Calculated maximum shift of a host atom and defect formation energy of tin interstitials in crystals that contain tin

Calculated values (PET-OMat-S, UPET 0.3.1) of the maximum shift of a host atom and defect formation energy for 7 tin interstitials in crystals that contain tin follow.

| crystal | crystal structure | defect | max. shift of a host atom (Å) | defect formation energy (eV) |
|---|---|---|---|---|
| SnGeSiC | P3m1 | Sn interstitial, cell of 37 atoms | 1.938 | 4.4 |
| K5SnAs3 | P2_1/c | Sn interstitial, cell of 37 atoms | 1.754 | 1.2 |
| GeSn | P2_1/m | Sn interstitial, cell of 25 atoms | 1.799 | 1.9 |
| Si3Sn | P-4m2 | Sn interstitial, cell of 33 atoms | 2.519 | 2.6 |
| Sc2Au2GeSn | P-4m2 | Sn interstitial, cell of 25 atoms | 2.693 | 1.9 |
| GeSn2C | P-4m2 | Sn interstitial, cell of 33 atoms | 1.697 | 2.1 |
| SiSn | Cm | Sn interstitial, cell of 25 atoms | 2.518 | 1.6 |

The largest maximum shift of a host atom in the table belongs to the Sn interstitial in Sc2Au2GeSn (2.693 Å), the smallest to the Sn interstitial in GeSn2C (1.697 Å). In this table, defect formation energy and maximum shift of a host atom show no clear relation.

All defects here are neutral. Energies are given for atom exchange with the pure elements.